This table holds calculated maximum atomic spin moment, distance to the site's neighbours, gap between filled and empty levels and change in volume per atom for 11 point defects in crystals that contain hafnium. The calculations were done in VASP 6.6.1 at the PBEsol level.

| crystal | crystal structure | defect | max. spin moment of an atom (μB) | mean distance to neighbours (Å) | gap between filled and empty levels (eV) | change in volume (%) |
|---|---|---|---|---|---|---|
| Hf2N2O | C2/m | 8.33% C | 0.211 | 2.19 | 0.18 | 0.6 |
| Zr2HfTiO8 | P2 | 4.17% As | 0.323 | 2.55 | 0.66 | 1.6 |
| ZrHf3O8 | Pmm2 | Nb-doped, cell of 24 atoms | 0.731 | 2.01 | 0.00 | −0.3 |
| Ba3HfTi2O9 | Amm2 | 5.56% N | 0.494 | 2.01 | 0.00 | 0.5 |
| HfO2 | P2_12_12 | 6.25% N | 0.512 | 2.16 | 1.14 | 0.6 |
| HfTi3O8 | Pm | P-doped, cell of 24 atoms | 0.311 | 2.64 | 0.84 | −1.9 |
| SrHf2PbO6 | I-42m | V-doped, cell of 40 atoms | 0.925 | 1.96 | 0.00 | −1.9 |
| ZrHfSi2O8 | P-4m2 | 12.5% N | 0.529 | 1.88 | 0.17 | 1.2 |
| HfSn3O8 | Pmmm | V-doped, cell of 24 atoms | 0.947 | 1.96 | 0.09 | −2.6 |
| ZrHfGe2O8 | I-4 | Sb-doped, cell of 24 atoms | 0.243 | 2.01 | 0.00 | 3.8 |
| Hf2TiVO8 | Cm | 4.17% N | 0.896 | 1.93 | 0.02 | 0.2 |

On the whole, a larger distance to the site's neighbours goes together with a smaller maximum atomic spin moment in this table. The tendency does not hold for V-doped SrHf2PbO6 and ZrHfSi2O8 with 12.5% N. With 1.96 Å against 1.88 Å, V-doped SrHf2PbO6 has the larger distance to the site's neighbours, but with 0.925 μB against 0.529 μB, its maximum atomic spin moment is larger.